Calculated shear modulus, elastic constant C33 and elastic constant C44 of crystals of space group P6/mmm

We calculated the shear modulus, elastic constant C33 and elastic constant C44 of 9 crystals of space group P6/mmm with MACE-MPA-0, using MACE, and collect the results in the table below.

```
crystal    shear modulus (GPa)  C33 (GPa)  C44 (GPa)
ThNi2                       11        132         12
In2Ni3Sb                    44        190         38
GaIr3Ge2                    72        335         48
GaRh3Ge2                    68        300         55
KAl9Co2                     44        127         57
YGa2                        53         80         57
CoRuSn2                     57        259         58
EuYAl6Ru4                   51        188         72
GaCo3Ge2                    85        324         77
```

Among the crystals considered, GaCo3Ge2 has the highest shear modulus (85 GPa), whereas ThNi2 has the lowest shear modulus (11 GPa). The shear modulus and the elastic constant C33 are positively correlated: where the shear modulus is higher, the elastic constant C33 is usually higher too. For YGa2 and In2Ni3Sb the trend is reversed: YGa2 has the higher shear modulus of the two (53 GPa against 44 GPa), while its elastic constant C33 is lower (80 GPa against 190 GPa). The 3 crystals that contain germanium have a mean shear modulus of 75 GPa, compared with 43 GPa for the remaining crystals. The steps down the group in the series GaCo3Ge2 85 GPa, GaRh3Ge2 68 GPa, GaIr3Ge2 72 GPa do not produce a uniform change in the shear modulus.